Sulfur vacancies compared by outward shift of the neighbours, maximum shift of a host atom and defect formation energy

The table below lists the outward shift of the neighbours, maximum shift of a host atom and defect formation energy of 7 sulfur vacancies. I calculated all values with SevenNet-0+D3(BJ) in SevenNet.

```
crystal    crystal structure                                                                 defect  mean outward shift of neighbours (Å)  max. shift of a host atom (Å)  defect formation energy (eV)
GeS2                    Ibam   S vacancy, −2.4% biaxial strain in the (001) plane, cell of 35 atoms                                -0.139                          0.288                          0.85
La3AgGeS7               P6_3                              S vacancy (site 3 of 3), cell of 23 atoms                                -0.385                          0.389                          1.91
Zr2SeS3                 P3m1                              S vacancy (site 2 of 3), cell of 23 atoms                                 0.125                          0.125                          2.96
Mo4SeS7                   Pm                              S vacancy (site 3 of 7), cell of 23 atoms                                -0.045                          0.105                          3.18
MoS2                P6_3/mmc  S vacancy, +1.5% biaxial strain in the (0001) plane, cell of 23 atoms                                -0.032                          0.079                          3.23
ZrHf3S8                P-3m1                              S vacancy (site 1 of 4), cell of 35 atoms                                 0.208                          0.223                          3.33
Hg2SO4                  P2/c                                            S vacancy, cell of 27 atoms                                -0.512                          1.197                          7.84
```

Of all the crystals in the table, the S vacancy in ZrHf3S8 has the largest outward shift of the neighbours, 0.208 Å. The smallest outward shift of the neighbours, -0.512 Å, belongs to the S vacancy in Hg2SO4. I see a general tendency for the outward shift of the neighbours to be smaller when the maximum shift of a host atom is larger. It is a tendency, not a law. The tendency does not hold for the S vacancy in ZrHf3S8 compared with the S vacancy in Mo4SeS7. Although the maximum shift of a host atom of the S vacancy in ZrHf3S8 is larger (0.223 Å against 0.105 Å), its outward shift of the neighbours, 0.208 Å, is larger than the -0.045 Å of the S vacancy in Mo4SeS7.

The defects carry no charge, and their energies refer to atoms exchanged with the pure elements.